Computed electron affinity, minimum direct gap and ionisation energy, films that contain gallium

Calculated electron affinity, minimum direct gap and ionisation energy for 9 films that contain gallium are tabulated here. Method: PBE0@PBE, program: GPAW 26.7.0. Relaxation was done separately, with PBE, ahead of these calculations.

| crystal | crystal structure | film | electron affinity (eV) | minimum direct gap (eV) | ionisation energy (eV) |
|---|---|---|---|---|---|
| GaSb(110) | – | 11 Å, Sb at the surface | 3.5 | 1.809 | 5.14 |
| Al3Ga2As5(100) | Imm2 | 6.1 Å | 4.4 | 1.831 | 5.98 |
| TaGaC2(11-20) | R3m | 5.2 Å | 3.2 | 2.145 | 4.64 |
| Na2LiGaAs2(110) | Cmce | 9.2 Å | 2.8 | 2.170 | 4.81 |
| Al2GaB3P3N3(10-10) | P31m | 14.3 Å | 2.9 | 2.800 | 5.71 |
| Al2GaInN4(010) | Cm | 4.9 Å | 3.7 | 2.827 | 6.52 |
| GaAlP2(11-20) | P3m1 | 5.8 Å | 4.0 | 2.884 | 6.54 |
| GaP(10-10) | wurtzite | 13.5 Å | 3.3 | 2.903 | 6.01 |
| AlGa4As5(010) | Cm | 4.1 Å | 3.1 | 3.107 | 6.08 |

Crystals with a higher ionisation energy mostly have a larger minimum direct gap. Not every pair follows this. For GaSb(110) the ionisation energy is 5.14 eV, for TaGaC2(11-20) it is 4.64 eV, yet the minimum direct gap of GaSb(110), at 1.809 eV, is smaller than the 2.145 eV of TaGaC2(11-20). Na2LiGaAs2(110) and Al3Ga2As5(100) give one more exception. Although the ionisation energy of Al3Ga2As5(100) is higher (5.98 eV compared with 4.81 eV), the minimum direct gap of Al3Ga2As5(100) is smaller: 1.831 eV compared with 2.170 eV for Na2LiGaAs2(110). For Al3Ga2As5(100) and GaP(10-10) the ionisation energy is close, 5.98 eV against 6.01 eV, while the minimum direct gap clearly differs, 1.831 eV against 2.903 eV. Of all entries, AlGa4As5(010) has the largest minimum direct gap at 3.107 eV, while GaSb(110) has the smallest at 1.809 eV. Averaged over the 3 crystals that contain phosphorus, the minimum direct gap is 2.862 eV, against 2.315 eV for the remaining ones.